**Calculated maximum zone-centre phonon frequency without LO shift, net spin moment per atom, minimum optical phonon frequency and density for a set of crystals that contain nickel**

The table below gives the maximum zone-centre phonon frequency without LO shift, net spin moment per atom, minimum optical phonon frequency and density of 11 crystals that contain nickel, all calculated with PBE in the unnamed code.

```json
[
  {"crystal": "Mn7FeNi8", "structure": "Fmmm", "max. phonon at Γ, no LO shift (cm⁻¹)": 277, "net moment per atom (μB)": 2.150, "min. optical phonon at Γ (cm⁻¹)": 50, "density (g/cm³)": 7.7},
  {"crystal": "Fe2NiPt", "structure": "C2/m", "max. phonon at Γ, no LO shift (cm⁻¹)": 245, "net moment per atom (μB)": 1.629, "min. optical phonon at Γ (cm⁻¹)": 116, "density (g/cm³)": 11.9},
  {"crystal": "GdNi2Ge2", "structure": "I4/mmm", "max. phonon at Γ, no LO shift (cm⁻¹)": 248, "net moment per atom (μB)": 1.435, "min. optical phonon at Γ (cm⁻¹)": 62, "density (g/cm³)": 8.4},
  {"crystal": "Fe3CoNi8", "structure": "P2/m", "max. phonon at Γ, no LO shift (cm⁻¹)": 275, "net moment per atom (μB)": 1.273, "min. optical phonon at Γ (cm⁻¹)": 114, "density (g/cm³)": 8.7},
  {"crystal": "Ni3Pd", "structure": "Fm-3m", "max. phonon at Γ, no LO shift (cm⁻¹)": 226, "net moment per atom (μB)": 0.542, "min. optical phonon at Γ (cm⁻¹)": 164, "density (g/cm³)": 9.6},
  {"crystal": "NiPd", "structure": "C2/m", "max. phonon at Γ, no LO shift (cm⁻¹)": 247, "net moment per atom (μB)": 0.536, "min. optical phonon at Γ (cm⁻¹)": 100, "density (g/cm³)": 10.3},
  {"crystal": "RbNiCl3", "structure": "P6_3/mmc", "max. phonon at Γ, no LO shift (cm⁻¹)": 268, "net moment per atom (μB)": 0.400, "min. optical phonon at Γ (cm⁻¹)": 32, "density (g/cm³)": 3.2},
  {"crystal": "NiAgO2", "structure": "P6_3/mmc", "max. phonon at Γ, no LO shift (cm⁻¹)": 552, "net moment per atom (μB)": 0.237, "min. optical phonon at Γ (cm⁻¹)": 42, "density (g/cm³)": 7.0},
  {"crystal": "Ba2NiMoO6", "structure": "Fm-3m", "max. phonon at Γ, no LO shift (cm⁻¹)": 722, "net moment per atom (μB)": 0.200, "min. optical phonon at Γ (cm⁻¹)": 115, "density (g/cm³)": 6.6},
  {"crystal": "NiSnPF", "structure": "P4/mmm", "max. phonon at Γ, no LO shift (cm⁻¹)": 353, "net moment per atom (μB)": 0.194, "min. optical phonon at Γ (cm⁻¹)": -103, "density (g/cm³)": 5.4},
  {"crystal": "La2NiS4", "structure": "I4/mmm", "max. phonon at Γ, no LO shift (cm⁻¹)": 274, "net moment per atom (μB)": 0.144, "min. optical phonon at Γ (cm⁻¹)": 60, "density (g/cm³)": 4.8}
]
```

Of the crystals in the table, Ni3Pd has the highest minimum optical phonon frequency, 164 cm⁻¹, and NiSnPF the lowest minimum optical phonon frequency, -103 cm⁻¹. In most cases, the crystal with the higher density also has the higher minimum optical phonon frequency. GdNi2Ge2 and Ba2NiMoO6 go against this. The density of GdNi2Ge2 is higher (8.4 g/cm³ against 6.6 g/cm³), but its minimum optical phonon frequency is lower (62 cm⁻¹ against 115 cm⁻¹). If you see a negative number among the phonon frequencies, that is an imaginary frequency, so the structure would not be stable in this form.